Phosphorus-doped crystals: substitution energy and distance to the site's neighbours

The table lists the substitution energy and distance to the site's neighbours of 7 phosphorus-doped crystals, calculated with PBEsol in VASP.

| crystal | crystal structure | defect | substitution energy (eV) | mean distance to neighbours (Å) |
|---|---|---|---|---|
| Si2PbC3 | P3m1 | P-doped, cell of 36 atoms | 1.57 | 1.8757 |
| Si3C | P-4m2 | P-doped, cell of 32 atoms | 0.60 | 1.9296 |
| Ti2AlC | P6_3/mmc | P-doped, cell of 32 atoms | 0.99 | 2.2653 |
| HfTeSe | – | P-doped, sheet, cell of 36 atoms | 1.26 | 2.4911 |
| ZrHfTaS6 | – | P-doped, sheet, cell of 27 atoms | 1.96 | 2.5124 |
| Cd3Se2S | P-3m1 | P-doped, cell of 24 atoms | 1.81 | 2.6889 |
| Sn3Te2Se | P-3m1 | P-doped, −0.75% biaxial strain in the (0001) plane, cell of 24 atoms | 0.98 | 2.8580 |

The distance to the site's neighbours ranges from 1.8757 Å for P-doped Si2PbC3 to 2.8580 Å for P-doped Sn3Te2Se. Within this table, distance to the site's neighbours does not follow substitution energy in any evident way. For P-doped Ti2AlC and P-doped Sn3Te2Se, substitution energy agrees closely (0.99 eV against 0.98 eV), but distance to the site's neighbours does not (2.2653 Å against 2.8580 Å). The distance to the site's neighbours averages 2.0235 Å over the 3 entries that contain carbon and 2.6376 Å over all other entries.

All defects are neutral, and their energies refer to exchange of atoms with the pure elements.